This table covers 8 crystals that contain oxygen. The columns give band gap and effective electron mass, calculated with RPBE+U using VASP. Before these calculations, the structures had been relaxed with PBE. Unlike the other columns, the mean atomic mass follows from the formula and was not calculated.

| crystal | mean atomic mass (u) | band gap (eV) | electron mass (mₑ) |
|---|---|---|---|
| Zn3AlGa2Tl3O12 (Cm) | 55.6 | 0.780 | 0.18 |
| Zn3Al2GaTl3O12 (Cm) | 53.6 | 0.907 | 0.20 |
| Na3BiO4 (I-42m) | 42.7 | 1.643 | 0.57 |
| Gd2O3 (P-3m1) | 72.5 | 3.918 | 0.76 |
| LaGd3O6 (P3m1) | 70.7 | 3.892 | 0.94 |
| Sc2O3 (P-3m1) | 27.6 | 3.468 | 0.95 |
| GdScO3 (P3m1) | 50.0 | 3.578 | 0.98 |
| Na3VO4 (I-42m) | 23.0 | 4.250 | 2.54 |

The band gap and the effective electron mass tend to rise together. Gd2O3 and Sc2O3 go against the tendency. The band gap is larger for Gd2O3, at 3.918 eV against 3.468 eV. Its effective electron mass is still smaller, at 0.76 mₑ against 0.95 mₑ.